Calculated density and band gap of 11 crystals of space group Amm2 that contain chlorine are given below. Method: PBEsol. Program: VASP 6.6.1.

```
crystal	density (g/cm³)	band gap (eV)
Au2BrCl	10.15	0.000
Ag2BrCl	6.50	0.275
CdSnSbCl	6.37	0.000
Cu2BrCl	5.89	0.000
NaAuCl2	5.63	0.000
KAuCl2	5.08	0.000
CsAg2IBrCl	4.76	2.146
CsPbCl3	4.31	2.070
CsK2NaCl4	2.46	3.874
Li5PS4Cl2	2.03	2.630
NaLiB2Cl8	2.01	5.430
```

The table shows a tendency toward a lower density in crystals with a larger band gap. The tendency does not hold for Ag2BrCl and NaAuCl2. Although the band gap of Ag2BrCl (0.275 eV) is larger than that of NaAuCl2 (0.000 eV), its density (6.50 g/cm³) is higher than that of NaAuCl2 (5.63 g/cm³). Of the crystals listed, 3 contain sodium. Their mean band gap is 3.101 eV, against 0.890 eV for the others. As is usual for PBEsol, the band gaps here are likely smaller than measured ones.